**Aluminium vacancies in crystals that contain arsenic: outward shift of the neighbours and maximum shift of a host atom**

Here we collect calculated values of the outward shift of the neighbours and maximum shift of a host atom for 8 aluminium vacancies in crystals that contain arsenic. Every value comes from PBE calculations run in VASP.

| crystal | crystal structure | defect | mean outward shift of neighbours (Å) | max. shift of a host atom (Å) |
|---|---|---|---|---|
| Al2Ga2Sb2AsP | Pm | Al vacancy (next to 1 As and 3 Sb), cell of 31 atoms | -0.381 | 0.504 |
| Al2SbAs | P3m1 | Al vacancy (next to 1 As and 3 Sb), cell of 35 atoms | -0.311 | 0.365 |
| AlGaSbAs | Pmm2 | Al vacancy, cell of 31 atoms | -0.291 | 0.482 |
| Al4GaSbAs4 | R3m | Al vacancy (site 2 of 4), cell of 29 atoms | -0.214 | 0.490 |
| Al2Ga3SbAs4 | R3m | Al vacancy (next to 4 As), cell of 29 atoms | -0.149 | 0.195 |
| Al4SbAs2P | P3m1 | Al vacancy (next to 4 As), cell of 31 atoms | -0.132 | 0.157 |
| Al4BAs5 | R3m | Al vacancy (site 3 of 4), cell of 39 atoms | -0.115 | 0.324 |
| Al3In2SbAs4 | R3m | Al vacancy (site 1 of 3), cell of 29 atoms | -0.112 | 0.589 |

Of the crystals listed, the Al vacancy in Al3In2SbAs4 has the largest maximum shift of a host atom (0.589 Å) and the Al vacancy in Al4SbAs2P the smallest (0.157 Å). In this table there is no clear relation between the outward shift of the neighbours and the maximum shift of a host atom.